Covered here: 9 point defects in crystals that contain carbon, each with its defect formation energy, maximum shift of a host atom, density of states near the Fermi level and outward shift of the neighbours as calculated by PBE in the unnamed plane-wave code.

```
crystal	crystal structure	defect	defect formation energy (eV)	max. shift of a host atom (Å)	DOS within 0.4 eV of the Fermi level (states/eV per atom)	mean outward shift of neighbours (Å)
Zr4WC5	R-3m	C vacancy (site 2 of 3), cell of 29 atoms	1.0	0.10	0.291	0.1
Si10SnC	Cm	Si vacancy (site 8 of 10), cell of 23 atoms	2.5	0.78	0.174	0.2
Ti6CN5	Cmmm	Ti vacancy (site 4 of 4), cell of 23 atoms	4.5	0.11	0.304	0.1
Ti4Mo4C5	Cm	Ti vacancy (site 1 of 3), cell of 25 atoms	4.6	0.10	0.557	0.0
Si3Ge3Sn2C2	P1	Si vacancy (site 2 of 3), cell of 29 atoms	2.5	0.55	0.239	0.1
Zr8CN7	C2/m	Zr vacancy (site 4 of 4), cell of 31 atoms	3.1	0.11	0.275	0.1
Hf8C5	R-3m	C vacancy (site 3 of 3), cell of 25 atoms	2.2	0.06	0.467	0.1
SnGeSiC	R3m	Sn vacancy, cell of 27 atoms	3.4	0.43	0.251	0.4
Si9C	I-4m2	C vacancy, cell of 49 atoms	0.2	0.36	0.143	0.3
```

- Density of states near the Fermi level and maximum shift of a host atom tend to move in opposite directions here: where the density of states near the Fermi level is higher, the maximum shift of a host atom is usually smaller.
- Consider the Si vacancy in Si3Ge3Sn2C2 and the C vacancy in Si9C. Although the density of states near the Fermi level of the Si vacancy in Si3Ge3Sn2C2 is higher (0.239 states/eV per atom against 0.143 states/eV per atom), its maximum shift of a host atom is larger: 0.55 Å against 0.36 Å.
- The Ti vacancy in Ti4Mo4C5 has the highest density of states near the Fermi level in the table, at 0.557 states/eV per atom, and the C vacancy in Si9C the lowest, at 0.143 states/eV per atom.

Neutral defects only, with energies for atoms exchanged with the pure elements.